## Computed density of states near the Fermi level, formation energy and density for a set of crystals of space group P3m1 that contain carbon

For 9 crystals of space group P3m1 that contain carbon we collect here the density of states near the Fermi level, formation energy and density, obtained from calculations with r2SCAN in GPAW.

```
crystal   DOS within 0.2 eV of the Fermi level (states/eV per atom)  formation energy (eV/atom)  density (g/cm³)
HfTaC                                                           0.8                      −0.709           13.749
TaNbWC3                                                         0.4                      −0.408           12.557
HfNbWC3                                                         0.3                      −0.578           12.040
AlWCN                                                           0.2                      −0.338            8.311
ZrMoCN                                                          0.7                      −0.527            7.576
WMoSi2C4                                                        0.4                       0.134            6.934
TaSi3C4                                                         0.3                      −0.135            5.739
Ge3C                                                            0.1                       0.571            5.563
Ge5C3                                                           0.3                       1.110            5.301
```

There is a general tendency for the formation energy to be lower where the density is higher. One exception is TaNbWC3: its density of 12.557 g/cm³ is higher than that of HfNbWC3 (12.040 g/cm³), but its formation energy, −0.408 eV/atom, is higher than the −0.578 eV/atom of HfNbWC3.